Listed here are 8 crystals of space group P4/mmm together with their elastic constant C11, formation energy, shear modulus and bulk modulus, each obtained from an optPBE-vdW calculation in VASP.

| crystal | C11 (GPa) | formation energy (eV/atom) | shear modulus (GPa) | bulk modulus (GPa) |
|---|---|---|---|---|
| InAuPd2 | 181 | -0.409 | 49.05 | 131 |
| InCu2Au | 142 | -0.026 | 26.58 | 105 |
| InNi2Au | 201 | -0.093 | 53.56 | 137 |
| MnGa2 | 205 | -0.149 | 60.50 | 93 |
| MnAl2 | 222 | -0.239 | 70.97 | 98 |
| MnIn2 | 124 | 0.149 | 35.95 | 58 |
| SrAgO2 | 243 | -1.711 | 47.55 | 94 |
| InAg2Au | 98 | -0.081 | 17.43 | 82 |

At 0.149 eV/atom, the formation energy of MnIn2 is the highest listed here. The lowest value, -1.711 eV/atom, is that of SrAgO2. As a rule, though with some exceptions, the crystals with the higher formation energies have the lower elastic constants C11.

For MnGa2 (formation energy -0.149 eV/atom, elastic constant C11 205 GPa) and InAuPd2 (formation energy -0.409 eV/atom, elastic constant C11 181 GPa), the tendency fails: the higher formation energy belongs to MnGa2, yet its elastic constant C11 is higher. The 5 crystals that contain indium have a mean formation energy of -0.092 eV/atom, and the others one of -0.700 eV/atom.